We report the lattice parameter a and lattice parameter b of 7 crystals of space group P2/m that contain selenium. Each value was calculated with PBEsol, as implemented in CP2K. Calculations of this kind do not show whether all of these crystals can be made, and some exist only on paper.

```
crystal       a (Å)   b (Å)
SnPbTeSe      7.686  4.4344
Ge2Sn4Te3Se3  7.387  4.2920
CsLuSeS       7.018  4.0564
TaNbSe5       6.206  3.9421
AuBiSe4       5.468  3.9395
ZrCrAgSe4     6.364  3.7295
NbVMo2Se8     6.357  3.2877
```

SnPbTeSe has the largest lattice parameter a in the table, and AuBiSe4 has the smallest lattice parameter a. The lattice parameter b mostly increases together with the lattice parameter a. ZrCrAgSe4 departs from this trend. Its lattice parameter a is larger than that of TaNbSe5 (6.364 Å against 6.206 Å), yet its lattice parameter b is smaller (3.7295 Å against 3.9421 Å). A second exception is found for NbVMo2Se8 and AuBiSe4. NbVMo2Se8 has the larger lattice parameter a of the two (6.357 Å against 5.468 Å), yet its lattice parameter b is smaller than that of AuBiSe4 (3.2877 Å against 3.9395 Å).